### Calculated formation energy and volume per atom of crystals that contain manganese

We begin with a table of 8 crystals that contain manganese, giving the formation energy and volume per atom of each as calculated with PET-OMat-S in the program UPET 0.3.1.

```
crystal      structure  formation energy (eV/atom)  volume per atom (Å³)
MgMnS2           P-4m2                     -0.9933                22.508
Cs2MnNiI6        P-3m1                     -0.9325                41.022
MnCdSeS            R3m                     -0.4549                20.582
YNb3Mn3Ge6        P6mm                     -0.3313                16.828
Zr3HfMn8          P3m1                     -0.2571                14.268
MnFe2Ni6Pt3       Pmm2                     -0.2002                12.476
Mg4MnN4          P-43m                     -0.1432                12.515
Mn2ZnAu         P4/mmm                      0.0128                15.327
```

At one end of the range of volumes per atom stands Cs2MnNiI6, with 41.022 Å³. At the other end is MnFe2Ni6Pt3, with 12.476 Å³. The volume per atom and the formation energy broadly move in opposite directions: the crystals with a larger volume per atom are, for the most part, those with a lower formation energy. Compare Mn2ZnAu with MnFe2Ni6Pt3. The volume per atom of Mn2ZnAu is larger (15.327 Å³ against 12.476 Å³), while its formation energy is higher (0.0128 eV/atom against -0.2002 eV/atom).

Calculations of this sort leave open whether all of these crystals can be made. Some of them exist only on paper.